Here you will find 8 films with (111) faces, each with its density of states near the Fermi level and work function as calculated in Quantum ESPRESSO at the revPBE level. The crystal structures were relaxed with PBE before these calculations.

| crystal | crystal structure | film | DOS within 0.2 eV of the Fermi level (states/eV per atom) | work function (eV) |
|---|---|---|---|---|
| Cu(111) | – | 10 Å, Cu at the surface | 0.326 | 4.7 |
| Cu3Pd2(111) | – | 10 Å, Pd at the surface | 0.399 | 5.0 |
| In2Pt(111) | antifluorite | 14.9 Å | 0.467 | 3.9 |
| Cu3Ir2(111) | – | 10 Å, Ir at the surface | 0.787 | 5.6 |
| Co(111) | fcc | 8.1 Å | 0.821 | 4.8 |
| MnNi3(111) | Cu3Au type | 8.2 Å | 1.020 | 4.6 |
| Ni2Cu3(111) | – | 10 Å, Ni at the surface | 1.023 | 5.0 |
| Ru(111) | fcc | 19.8 Å | 1.248 | 4.8 |

Looking at the work function, In2Pt(111) is at the low end of the table with 3.9 eV and Cu3Ir2(111) at the high end with 5.6 eV. In this table, the density of states near the Fermi level and the work function show no clear relation. The 4 crystals that contain copper have a mean work function of 5.1 eV, the others one of 4.5 eV.